For 12 films with (001) faces that contain oxygen, the surface energy and mean nearest-neighbour distance given here come from MACE-MPA-0 calculations run in MACE.

```json
[
  {"crystal": "Ba2ZrO4(001)", "crystal structure": "I4/mmm", "film": "20.2 Å", "surface energy (J/m²)": 0.58, "mean nearest-neighbour distance (Å)": 2.2979},
  {"crystal": "Sr2CuO3(001)", "crystal structure": "Immm", "film": "19.1 Å", "surface energy (J/m²)": 0.51, "mean nearest-neighbour distance (Å)": 2.1558},
  {"crystal": "SrSnO3(001)", "crystal structure": "Pnma", "film": "11.4 Å", "surface energy (J/m²)": 1.11, "mean nearest-neighbour distance (Å)": 2.1472},
  {"crystal": "Mg3Zn2O5(001)", "crystal structure": "Immm", "film": "15.0 Å", "surface energy (J/m²)": 1.90, "mean nearest-neighbour distance (Å)": 2.0859},
  {"crystal": "BaCuO2(001)", "crystal structure": "Cmcm", "film": "6.0 Å", "surface energy (J/m²)": 0.63, "mean nearest-neighbour distance (Å)": 2.0795},
  {"crystal": "ZrO2(001)", "crystal structure": "P2_1/c", "film": "7.8 Å", "surface energy (J/m²)": 1.03, "mean nearest-neighbour distance (Å)": 2.0200},
  {"crystal": "HfO2(001)", "crystal structure": "P2_1/c", "film": "10.4 Å", "surface energy (J/m²)": 1.19, "mean nearest-neighbour distance (Å)": 2.0023},
  {"crystal": "ScNbO4(001)", "crystal structure": "I4_1/a", "film": "10.6 Å", "surface energy (J/m²)": 0.42, "mean nearest-neighbour distance (Å)": 1.9400},
  {"crystal": "ScGaO3(001)", "crystal structure": "Pnma", "film": "5.0 Å", "surface energy (J/m²)": 1.35, "mean nearest-neighbour distance (Å)": 1.9359},
  {"crystal": "OsO2(001)", "crystal structure": "rutile", "film": "11.2 Å", "surface energy (J/m²)": 1.97, "mean nearest-neighbour distance (Å)": 1.9266},
  {"crystal": "ZnWO4(001)", "crystal structure": "P2/c", "film": "7.5 Å", "surface energy (J/m²)": 1.01, "mean nearest-neighbour distance (Å)": 1.8941},
  {"crystal": "CO2(001)", "crystal structure": "P4_12_12", "film": "12.7 Å", "surface energy (J/m²)": -0.41, "mean nearest-neighbour distance (Å)": 1.3446}
]
```

- The surface energies span -0.41 J/m² (CO2(001)) to 1.97 J/m² (OsO2(001)).
- Sorting by mean nearest-neighbour distance does not bring the surface energies into any clear order.
- The mean nearest-neighbour distance barely separates ScNbO4(001) (1.9400 Å) from OsO2(001) (1.9266 Å). The surface energy does: 0.42 J/m² against 1.97 J/m².